**Density of states near the Fermi level, longitudinal speed of sound and degree of spin polarisation near the Fermi level of crystals with the Heusler structure**

For 14 crystals with the Heusler structure, the density of states near the Fermi level, longitudinal speed of sound and degree of spin polarisation near the Fermi level were calculated with PBEsol in the unnamed plane-wave code and are given in the table.

| crystal | DOS within 0.2 eV of the Fermi level (states/eV per atom) | longitudinal speed of sound (km/s) | degree of spin polarisation (%) |
|---|---|---|---|
| MnCo2Ge | 0.313 | 6.357 | 97.3 |
| TmInAu2 | 2.537 | 2.967 | 82.4 |
| TmInAg2 | 2.566 | 3.199 | 82.2 |
| VMn2Sn | 0.627 | 6.188 | 82.0 |
| AlFe2Mo | 0.884 | 6.506 | 81.9 |
| TmInFe2 | 2.251 | 3.709 | 74.7 |
| Ti2VPt | 0.859 | 5.351 | 58.7 |
| FeRu2Sn | 0.595 | 5.727 | 56.8 |
| AlFeCo2 | 0.280 | 6.888 | 54.8 |
| GaFeCo2 | 0.288 | 6.210 | 51.6 |
| AlFe2Sn | 0.982 | 6.195 | 32.4 |
| CoRu2Sn | 1.589 | 5.355 | 25.3 |
| HfVMn2 | 0.737 | 5.323 | 19.4 |
| VRuGe2 | 0.472 | 5.050 | 6.2 |

A tendency is seen for the density of states near the Fermi level to be lower in crystals whose longitudinal speed of sound is higher. An exception is AlFe2Sn: its longitudinal speed of sound is higher than that of VRuGe2 (6.195 km/s against 5.050 km/s), yet its density of states near the Fermi level is higher (0.982 states/eV per atom against 0.472 states/eV per atom). A density of states near the Fermi level of 2.566 states/eV per atom is calculated for TmInAg2, the highest value in the table. The lowest, 0.280 states/eV per atom, belongs to AlFeCo2.